### Calculated volumes per atom of crystals of space group Imm2

This table contains volumes per atom of 10 crystals of space group Imm2, computed at the MACE-MPA-0 level with MACE. The mean atomic mass was obtained from the formula, not from the calculations.

| crystal | mean atomic mass (u) | volume per atom (Å³) |
|---|---|---|
| Zr4Hf2TiNbO16 | 46.6 | 12.7 |
| MoSi2C3 | 31.4 | 11.5 |
| SiGeSn | 73.1 | 25.6 |
| GaIn2Sb2P | 95.6 | 30.5 |
| AlGa2SbAs2 | 73.0 | 25.5 |
| TiAl2Co2W | 67.3 | 13.3 |
| MgSc3 | 39.8 | 24.2 |
| ScAlGaN3 | 30.6 | 10.0 |
| CaZrAl2O6 | 28.1 | 10.3 |
| Sc3AlN4 | 27.2 | 12.6 |

Of the listed crystals, GaIn2Sb2P has the largest volume per atom, at 30.5 Å³, and ScAlGaN3 the smallest, at 10.0 Å³. In general, the volume per atom is larger where the mean atomic mass is higher. Not all crystals follow this pattern. For ScAlGaN3, the mean atomic mass is 30.6 u and thus higher than the 27.2 u of Sc3AlN4, while the volume per atom of ScAlGaN3 (10.0 Å³) is smaller than that of Sc3AlN4 (12.6 Å³).